**Calculated estimated Vickers hardness, volume per atom and maximum zone-centre phonon frequency without LO shift of crystals that contain tin**

Here are 14 crystals that contain tin with their estimated Vickers hardness, volume per atom and maximum zone-centre phonon frequency without LO shift, all calculated with PET-OMat-S in UPET.

| crystal | estimated Vickers hardness (GPa) | volume per atom (Å³) | max. phonon at Γ, no LO shift (cm⁻¹) |
|---|---|---|---|
| Sn3N4 (I-43d) | 6.6 | 15.266 | 681.4 |
| Si3Ge4Sn3 (R3m) | 5.3 | 26.373 | 361.1 |
| Si2GeSn5 (Cm) | 4.2 | 30.604 | 314.1 |
| Ge4SnC (P3m1) | 4.1 | 21.812 | 584.1 |
| Si7Sn5 (Cm) | 5.0 | 26.303 | 445.3 |
| Si3GeSn2 (Imm2) | 4.4 | 25.749 | 424.6 |
| Si3Ge3SnC (R3m) | 6.9 | 20.071 | 543.2 |
| Si2Ge3Sn (Cm) | 6.1 | 24.348 | 442.9 |
| Si5Ge3Sn3C5 (R3m) | 9.5 | 16.627 | 747.0 |
| Si5SnC6 (P3m1) | 23.5 | 11.412 | 919.9 |
| Si5Sn (P3m1) | 7.2 | 22.683 | 477.6 |
| Ge12SnC3 (Pm) | 6.1 | 19.553 | 602.0 |
| Si3GeSnC3 (Pm) | 13.8 | 14.191 | 777.9 |
| Si2Ge3Sn (P3m1) | 5.9 | 24.428 | 373.3 |

Ge4SnC has the lowest estimated Vickers hardness, 4.1 GPa, and Si5SnC6 the highest, 23.5 GPa. On the whole, the volume per atom falls as the estimated Vickers hardness rises: where the estimated Vickers hardness is higher, the volume per atom tends to be smaller. Si3Ge4Sn3 and Ge4SnC go against this: Si3Ge4Sn3 has the higher estimated Vickers hardness (5.3 GPa against 4.1 GPa), yet its volume per atom is larger, 26.373 Å³ against 21.812 Å³. Another exception comes from Si5Sn and Ge12SnC3. The estimated Vickers hardness of Si5Sn is higher, at 7.2 GPa compared with 6.1 GPa for Ge12SnC3, but Si5Sn still shows a volume per atom of 22.683 Å³, which is larger than the 19.553 Å³ of Ge12SnC3. Averaged over the crystals that contain carbon, 6 in all, the estimated Vickers hardness is 10.7 GPa. For the rest it is 5.6 GPa.